For 8 crystals of space group Pnnm we have calculated the density and volume per atom with PBE, using VASP 6.6.1, and the results are collected in the following table. The mean atomic mass is listed for reference. It was not computed. It is fixed by the formula.

| crystal | density (g/cm³) | volume per atom (Å³) | mean atomic mass (u) |
|---|---|---|---|
| RuP2 | 6.1 | 14.69 | 54 |
| GaC2 | 4.6 | 11.28 | 31 |
| Rb2Sn | 2.7 | 59.78 | 97 |
| RuAs2 | 8.1 | 17.15 | 84 |
| SnO2 | 6.6 | 12.61 | 50 |
| AlH3 | 1.3 | 9.52 | 8 |
| Re2Te | 16.1 | 17.18 | 167 |
| RuSb2 | 8.8 | 21.77 | 115 |

There is a trend here. As the mean atomic mass goes up, the density tends to go up too. Expect some exceptions. Not every pair follows the trend. For Rb2Sn the mean atomic mass is 97 u and the density is 2.7 g/cm³. For SnO2 they are 50 u and 6.6 g/cm³. So Rb2Sn has the higher mean atomic mass, but its density is lower. The atoms of Rb2Sn are heavier than those of SnO2. Still, Rb2Sn has the lower density. This is fully explained by volume. The volume per atom is 59.78 Å³ for Rb2Sn and 12.61 Å³ for SnO2.